Formation energy and mean nearest-neighbour distance of crystals that contain aluminium

The table below lists the formation energy and mean nearest-neighbour distance of 13 crystals that contain aluminium, calculated with LDA in VASP 6.6.1. The mean atomic mass is not a result of the calculations. It follows directly from the chemical formula.

| crystal | structure | formation energy (eV/atom) | mean nearest-neighbour distance (Å) | mean atomic mass (u) |
|---|---|---|---|---|
| Sc2MnAlO6 | P4/mmm | -2.87 | 1.9425 | 26.8 |
| Sc4AlN5 | C2/m | -2.12 | 2.1545 | 27.7 |
| Ti6AlSiC4 | P-6m2 | -0.89 | 2.1870 | 32.5 |
| LaScAl2O6 | Imm2 | -3.68 | 1.9424 | 33.4 |
| Al2GaInO6 | R3 | -2.75 | 1.8961 | 33.5 |
| Nb3AlGa2N8 | Pm | -0.95 | 1.8681 | 39.8 |
| LaAlO3 | P-6m2 | -3.07 | 2.0684 | 42.8 |
| Al2GaInS6 | R3 | -0.93 | 2.3843 | 43.1 |
| Zn2AlAgS2O2 | Fmm2 | -1.32 | 2.0195 | 45.2 |
| AlCu | Pmma | -0.20 | 2.5364 | 45.3 |
| TaAlO4 | I-4m2 | -3.27 | 1.9192 | 45.3 |
| Al2In2As3N | R3m | -0.20 | 2.3369 | 65.3 |
| AlIrWMo | Pmmm | -0.27 | 2.6024 | 124.7 |

Compare Al2GaInO6 and Nb3AlGa2N8. Their mean nearest-neighbour distances are close, 1.8961 Å and 1.8681 Å, yet their formation energies are not: -2.75 eV/atom for Al2GaInO6 against -0.95 eV/atom for Nb3AlGa2N8. On the whole, the formation energy is higher where the mean nearest-neighbour distance is larger. The trend does not hold everywhere. Compare LaAlO3 and Nb3AlGa2N8, with a mean nearest-neighbour distance of 2.0684 Å and 1.8681 Å respectively. Although LaAlO3 has the larger mean nearest-neighbour distance, its formation energy of -3.07 eV/atom is lower than the -0.95 eV/atom found for Nb3AlGa2N8. For the 6 crystals that contain oxygen, the mean formation energy comes to -2.83 eV/atom. For all other crystals it is -0.79 eV/atom. Not all of these crystals are necessarily obtainable in practice. Some exist only on paper, and calculations like these cannot settle the question.